Crystals of space group Fmm2 compared by density and volume per atom

Using CHGNet 0.3.0 in the chgnet package, density and volume per atom were calculated for 6 crystals of space group Fmm2, and the table gives the results. Mean atomic masses are taken from the formula and are not results of the calculations.

```
crystal      mean atomic mass (u)  density (g/cm³)  volume per atom (Å³)
Al3Ni2Pt                     65.6            7.950                 13.69
Fe3CoB2                      41.3            7.690                  8.93
Li5CdAg6Sn4                  79.3            7.003                 18.81
Y3GeN3O2                     45.9            5.798                 13.15
Cs4Ge3S3                     84.6            3.834                 36.63
ZrSi3O8                      25.3            2.008                 20.91
```

- Of the crystals in the table, Cs4Ge3S3 has the largest volume per atom, 36.63 Å³, and Fe3CoB2 the smallest volume per atom, 8.93 Å³.
- Crystals with a larger volume per atom mostly have a lower density, though not without exceptions.
- Against the trend, the density of Al3Ni2Pt (7.950 g/cm³) is higher than that of Fe3CoB2 (7.690 g/cm³), even though the volume per atom of Al3Ni2Pt is larger, 13.69 Å³ against 8.93 Å³.
- The mean atomic mass explains it. For Al3Ni2Pt it is 65.6 u, for Fe3CoB2 only 41.3 u. With density given by mean atomic mass over volume per atom, the heavier atoms of Al3Ni2Pt make it the denser crystal even though each atom takes up more room.